### Results for crystals of four elements: minimum direct gaps

The following table summarises minimum direct gaps for 9 crystals of four elements. The values were computed in GPAW at the SCAN level. The geometries were taken from an earlier relaxation with PBEsol. The mean atomic mass is not a result of the calculations but follows from the formula.

| crystal | structure | mean atomic mass (u) | minimum direct gap (eV) |
|---|---|---|---|
| ZnCdHgSe3 | P3m1 | 102.55 | 0.34 |
| ScGa2InSe6 | R3 | 77.30 | 0.99 |
| Sr2ZrTiO6 | P4/mmm | 41.03 | 2.59 |
| Sc2GaInO6 | Cm | 37.04 | 3.36 |
| ScAl2InN4 | Pm | 33.72 | 2.66 |
| CaZrAl2O6 | P4/mmm | 28.13 | 2.88 |
| Ge3TeSeS | I4mm | 76.09 | 0.41 |
| Cs2AgSbCl6 | Fm-3m | 70.81 | 2.58 |
| NaCNO | R3m | 16.25 | 5.05 |

Crystals with a larger minimum direct gap tend to have a lower mean atomic mass, though not without exceptions. An exception is seen for ScGa2InSe6 and Ge3TeSeS: ScGa2InSe6 has the larger minimum direct gap of the two (0.99 eV against 0.41 eV), yet its mean atomic mass is higher (77.30 u against 76.09 u). At the ends of the range of the minimum direct gap stand NaCNO (5.05 eV) and ZnCdHgSe3 (0.34 eV).